## Shear modulus and minimum optical phonon frequency in crystals of space group C2

This table gives shear modulus and minimum optical phonon frequency for 10 crystals of space group C2, all values calculated with PET-OMat-S in UPET.

| crystal | shear modulus (GPa) | min. optical phonon at Γ (cm⁻¹) |
|---|---|---|
| Si3GeSn2N8 | 95 | 121 |
| YSc2In3N6 | 95 | 113 |
| TaAlAs | 76 | 66 |
| Li2Pd7Pt7 | 59 | 53 |
| Si3Pb3N8 | 57 | 62 |
| Si3Ge5Sn2 | 41 | 80 |
| V2MnAuO7 | 34 | 82 |
| Zn2Sn2As3P | 31 | 63 |
| Al2GaIn2Sb5 | 23 | 53 |
| Cd4Sb6ICl | 11 | 24 |

A higher shear modulus tends to go with a higher minimum optical phonon frequency. The tendency does not hold for Li2Pd7Pt7 and V2MnAuO7: the shear modulus of Li2Pd7Pt7 is higher (59 GPa against 34 GPa), while its minimum optical phonon frequency is lower (53 cm⁻¹ against 82 cm⁻¹). Crystals that contain nitrogen, 3 in number, average a minimum optical phonon frequency of 99 cm⁻¹, the others 60 cm⁻¹. The minimum optical phonon frequency ranges from 24 cm⁻¹ for Cd4Sb6ICl to 121 cm⁻¹ for Si3GeSn2N8. Calculations of this kind do not show whether all of these crystals can be made, and some exist only on paper.